**Computed change in volume per atom, distance to the site's neighbours and density of states near the Fermi level for a set of point defects in crystals that contain zirconium**

This memo collects calculated change in volume per atom, distance to the site's neighbours and density of states near the Fermi level for 11 point defects in crystals that contain zirconium. The calculations were run with r2SCAN in the unnamed plane-wave code.

```
crystal   crystal structure                                                               defect  change in volume (%)  mean distance to neighbours (Å)  DOS within 0.4 eV of the Fermi level (states/eV per atom)
ZrHfC2                 R-3m    Y-doped, +1% biaxial strain in the (0001) plane, cell of 32 atoms                 0.531                            2.431                                                        0.2
Zr3HfC4                Cmmm  Mo-doped, −2.4% biaxial strain in the (110) plane, cell of 32 atoms                -0.794                            2.250                                                        0.2
ZrTaC2                 R-3m                                                              12.5% W                -0.552                            2.225                                                        0.3
Zr5Sn2C3               R-3m                                            B-doped, cell of 30 atoms                 0.895                            2.382                                                        0.3
Zr3CN2                 C2/m                                           Si-doped, cell of 24 atoms                 4.094                            2.466                                                        0.3
ZrHfN2                  P-1                                            W-doped, cell of 32 atoms                -0.918                            2.288                                                        0.3
ZrReSi                P-62m                                           Sc-doped, cell of 27 atoms                -0.142                            2.865                                                        0.3
ZrN                    Immm                        25% Hf, +3% biaxial strain in the (110) plane                -0.536                            2.297                                                        0.3
Zr7HfN8                C2/m                                           Nb-doped, cell of 32 atoms                -0.671                            2.308                                                        0.3
ZrNi2Si2             I4/mmm                                                               25% Ga                 2.164                            2.336                                                        0.6
Zr2Ni                I4/mcm                                                               25% Ag                 4.181                            2.825                                                        1.1
```

The distance to the site's neighbours and the change in volume per atom mostly move in the same direction. A crystal with a larger distance to the site's neighbours usually also has a larger change in volume per atom. Compare Sc-doped ZrReSi and ZrNi2Si2 with 25% Ga: the distance to the site's neighbours is larger for Sc-doped ZrReSi (2.865 Å as opposed to 2.336 Å), yet the change in volume per atom of Sc-doped ZrReSi is smaller, at -0.142 % against 2.164 %. The change in volume per atom ranges from -0.918 % for W-doped ZrHfN2 to 4.181 % for Zr2Ni with 25% Ag.